This page collects calculated change in volume per atom and distance to the site's neighbours for 13 point defects in crystals that contain indium. The calculations used PBE as implemented in GPAW 26.7.0.

```
crystal      crystal structure                                            defect  change in volume (%)  mean distance to neighbours (Å)
InS                       Pnnm                                          6.25% As                 3.349                            2.687
AlIn5N6                   P3m1                        As-doped, cell of 48 atoms                 2.817                            2.482
In2Ge2O7                  C2/m                                           14.3% N                 1.633                            1.830
AlGa3InAs5                 R3m                        Cd-doped, cell of 30 atoms                 1.050                            2.625
GaInTe2                   R-3m                        Ge-doped, cell of 28 atoms                 0.291                            3.004
In4As3P                  P-42m  8.33% S, +1.6% biaxial strain in the (001) plane                 0.212                            2.704
GaInAs2                  P-4m2                                          6.25% Ge                 0.104                            2.551
Ga3InSb4                  Amm2                                          12.5% Sn                -0.059                            2.707
In2CuAgTe4                 I-4                        Ge-doped, cell of 32 atoms                -0.508                            2.786
Ga2In4Sb3P3               Pmm2                                            25% Cd                -1.419                            2.821
GaIn2As3                  P3m1                        Si-doped, cell of 24 atoms                -1.545                            2.447
InAs               zinc blende                                            25% Mg                -1.853                            2.625
GaIn2Sb3                  P3m1                                            25% Si                -3.144                            2.689
```

The change in volume per atom varies without a clear pattern when the crystals are ordered by distance to the site's neighbours. The distance to the site's neighbours hardly separates Ga3InSb4 with 12.5% Sn (2.707 Å) from GaIn2Sb3 with 25% Si (2.689 Å). The change in volume per atom does, at -0.059 % against -3.144 %.